The table lists the mean nearest-neighbour distance, work function and density of states near the Fermi level of 14 films with (10-10) faces that contain magnesium, calculated with PBEsol in VASP.

| crystal | crystal structure | film | mean nearest-neighbour distance (Å) | work function (eV) | DOS within 0.2 eV of the Fermi level (states/eV per atom) |
|---|---|---|---|---|---|
| Y3Mg3Tl2Au(10-10) | – | 13 Å, Au at the surface | 2.864 | 3.12 | 0.482 |
| Mg4CuO5(10-10) | – | 14 Å, Cu at the surface | 1.925 | 5.83 | 0.160 |
| MgInPtSi(10-10) | – | 7 Å, In at the surface | 2.556 | 4.33 | 0.433 |
| MgCdPtSi(10-10) | – | 7 Å, Cd at the surface | 2.563 | 4.26 | 0.427 |
| Mg2Sc(10-10) | P6_3/mmc | 11.1 Å | 3.146 | 3.57 | 1.225 |
| LiMg2(10-10) | P-3m1 | 5.5 Å | 3.013 | 3.62 | 0.555 |
| Mg2Pb(10-10) | CdI2 type | 14.7 Å | 3.076 | 3.75 | 0.486 |
| CaMg2(10-10) | P6_3/mmc | 16.1 Å | 3.213 | 3.19 | 0.756 |
| SrMg2(10-10) | P6_3/mmc | 11.1 Å | 3.292 | 2.81 | 0.901 |
| MgScPtSi(10-10) | P6_3mc | 3.7 Å | 2.453 | 3.00 | 1.085 |
| Ba4Mg7In(10-10) | – | 11 Å, In at the surface | 3.305 | 2.50 | 0.932 |
| YMg2(10-10) | P6_3/mmc | 5.2 Å | 3.059 | 3.38 | 1.335 |
| BaMg2(10-10) | P6_3/mmc | 17.0 Å | 3.321 | 2.46 | 0.910 |
| MgAl(10-10) | R-3m | 7.0 Å | 2.843 | 3.77 | 0.469 |

The work function and the mean nearest-neighbour distance tend to move in opposite directions: a larger work function usually comes with a smaller mean nearest-neighbour distance. Mg2Pb(10-10) and MgScPtSi(10-10) run counter to this tendency. The work function of Mg2Pb(10-10) (3.75 eV) exceeds that of MgScPtSi(10-10) (3.00 eV), whereas the mean nearest-neighbour distance of Mg2Pb(10-10) (3.076 Å) is larger than that of MgScPtSi(10-10) (2.453 Å). Mg2Sc(10-10) and Y3Mg3Tl2Au(10-10) also go against the tendency. With 3.57 eV, Mg2Sc(10-10) has a larger work function than Y3Mg3Tl2Au(10-10) with 3.12 eV. Its mean nearest-neighbour distance is nevertheless larger: 3.146 Å against 2.864 Å. Mg4CuO5(10-10) has the largest work function in the table, 5.83 eV, and BaMg2(10-10) has the smallest work function, 2.46 eV.